# Films that contain oxygen: surface energy, band gap, density of states near the Fermi level and mean nearest-neighbour distance

The following table contains the surface energy, band gap, density of states near the Fermi level and mean nearest-neighbour distance of 9 films that contain oxygen. All values are calculated, using PBE in the unnamed code.

\begin{tabular}{lrrrrrr}
\hline
crystal & crystal structure & film & surface energy (J/m²) & band gap (eV) & DOS within 0.2 eV of the Fermi level (states/eV per atom) & mean nearest-neighbour distance (Å) \\
\hline
TiNbO4(010) & Cmmm & 13.6 Å & 0.42 & 0.00 & 0.58 & 1.958 \\
IrO2(100) & P4\_2/mnm & 9.1 Å & 1.94 & 0.00 & 0.76 & 1.963 \\
Ta2NbO6(10-10) & P-3m1 & 6.3 Å & 0.41 & 0.00 & 0.42 & 1.957 \\
NaFeO2(11-20) & R-3m & 7.6 Å & 0.59 & 0.00 & 0.28 & 1.994 \\
Y2BiO2(100) & I4/mmm & 9.7 Å & 0.90 & 0.00 & 0.20 & 2.402 \\
TiVO4(100) & I-4m2 & 7.5 Å & 0.40 & 0.00 & 0.35 & 1.830 \\
La2CoRuO6(010) & P2\_1/c & 8.6 Å & 1.06 & 0.00 & 0.54 & 2.059 \\
CuO(101) & P4\_2/mmc & 10.2 Å & 0.59 & 0.00 & 0.62 & 1.896 \\
IrMoO5(010) & Amm2 & 3.9 Å & 0.42 & 0.00 & 0.25 & 1.865 \\
\hline
\end{tabular}

IrO2(100) shows the highest surface energy, 1.94 J/m², whereas TiVO4(100) shows the lowest, 0.40 J/m². A larger mean nearest-neighbour distance generally goes together with a higher surface energy in this table. The tendency does not hold for TiNbO4(010) and CuO(101). Although the mean nearest-neighbour distance of TiNbO4(010) is larger (1.958 Å, compared with 1.896 Å), its surface energy of 0.42 J/m² is lower than the 0.59 J/m² of CuO(101). TiNbO4(010) and IrO2(100) have nearly the same mean nearest-neighbour distance (1.958 Å and 1.963 Å) but clearly different values of the surface energy (0.42 J/m² and 1.94 J/m²).